Below you'll find the density and mean nearest-neighbour distance of 10 crystals of space group R-3c. Everything was calculated in UPET 0.3.1 at the PET-OMat-S level. Just to be clear, the mean atomic mass comes from the formula, not from the calculations.

| crystal | mean atomic mass (u) | density (g/cm³) | mean nearest-neighbour distance (Å) |
|---|---|---|---|
| AlBO3 | 17 | 3.50 | 1.50 |
| CaCO3 | 20 | 2.62 | 1.52 |
| CrBO3 | 22 | 4.06 | 1.52 |
| CaSiO3 | 23 | 2.71 | 1.75 |
| CaGeO3 | 32 | 3.58 | 1.85 |
| LaAlO3 | 43 | 6.38 | 2.04 |
| InF3 | 43 | 4.41 | 2.11 |
| NdAlO3 | 44 | 6.70 | 2.01 |
| Ni3C | 47 | 7.97 | 1.88 |
| KBiO3 | 59 | 6.33 | 2.27 |

- Roughly speaking, crystals with a higher mean atomic mass tend to have a larger mean nearest-neighbour distance too.
- Ni3C and InF3 don't follow the trend. The mean atomic mass of Ni3C is 47 u, that of InF3 43 u, yet Ni3C has the smaller mean nearest-neighbour distance: 1.88 Å against 2.11 Å.
- Of all the crystals listed, KBiO3 comes out with the largest mean nearest-neighbour distance, 2.27 Å, while AlBO3 has the smallest, 1.50 Å.